For 14 point defects in crystals that contain zinc, the substitution energy and distance to the site's neighbours were calculated with PBEsol using VASP. The results are given in the table.

| crystal | crystal structure | defect | substitution energy (eV) | mean distance to neighbours (Å) |
|---|---|---|---|---|
| MgZn2O3 | Cm | Cu-doped, cell of 36 atoms | 5.130 | 1.9822 |
| Mg5ZnO6 | Cmmm | Cu-doped, cell of 48 atoms | 5.095 | 2.1303 |
| ScZnAlO4 | R3m | Cu-doped, cell of 28 atoms | 2.640 | 1.9778 |
| MgZn3O4 | I-42m | Ni-doped, cell of 32 atoms | 2.503 | 1.9471 |
| ZnCr2O4 | I4_1/amd | In-doped, cell of 28 atoms | 1.852 | 2.0782 |
| ZnIn2S4 | spinel | Cu-doped, cell of 28 atoms | 1.521 | 2.3030 |
| ZnCd4Te5 | R3m | As-doped, cell of 30 atoms | 1.265 | 2.5303 |
| Cu2ZnSnS4 | I-4 | Sb-doped, cell of 32 atoms | 1.229 | 2.5418 |
| MgZnTe2 | R3m | Al-doped, cell of 28 atoms | 1.127 | 2.7430 |
| ZnCdTe2 | P3m1 | In-doped, cell of 32 atoms | 0.945 | 2.8727 |
| ZnSnP2 | I-42d | Cu-doped, cell of 32 atoms | 0.746 | 2.2663 |
| Li6ZnCd | R-3m | Cu-doped, cell of 32 atoms | 0.019 | 2.8587 |
| ZnSnSb2 | I-42d | Al-doped, cell of 32 atoms | −0.080 | 2.6775 |
| ZnCu2SiSe4 | I-4 | Ga-doped, cell of 32 atoms | −0.241 | 2.4125 |

With some exceptions, the crystals with a higher substitution energy are those with a smaller distance to the site's neighbours. One deviation concerns Al-doped MgZnTe2 and Ga-doped ZnCu2SiSe4: with 1.127 eV against −0.241 eV, Al-doped MgZnTe2 has the higher substitution energy, yet its distance to the site's neighbours, 2.7430 Å, is larger than the 2.4125 Å of Ga-doped ZnCu2SiSe4. For the 5 crystals that contain oxygen, the mean distance to the site's neighbours is 2.0231 Å. For the remaining crystals it is 2.5784 Å. The distance to the site's neighbours ranges from 1.9471 Å for Ni-doped MgZn3O4 to 2.8727 Å for In-doped ZnCdTe2.

All defects are neutral, and their energies refer to atoms exchanged with the pure elements.